### Calculated values of band gap and volume per atom for crystals of space group Pmm2 that contain oxygen

The table below lists the band gap and volume per atom of 16 crystals of space group Pmm2 that contain oxygen. All values were calculated with PBEsol in VASP 6.6.1.

```
crystal,band gap (eV),volume per atom (Å³)
NaLaHf2O6,3.7,13.500
Hf3SnO8,2.7,11.003
Hf3GeO8,2.1,10.711
ZrTi2Pb3O9,2.0,13.304
LaVPb2O6,1.4,16.429
WTeO6,0.0,13.684
TiWSi2O8,0.0,9.305
NbPb2AsO6,0.0,14.411
Hf2TaGeO8,0.0,10.670
HfNb3Se5O3,0.0,19.321
ZrNb3O8,0.0,18.628
Ti3NbO8,0.0,17.311
K2TiCoO4,0.0,11.864
Zr2HfNbO8,0.0,10.813
Ba2LaCu2BiO7,0.0,14.849
Na2HgGeO4,0.0,11.934
```

No clear trend links the volume per atom to the band gap here.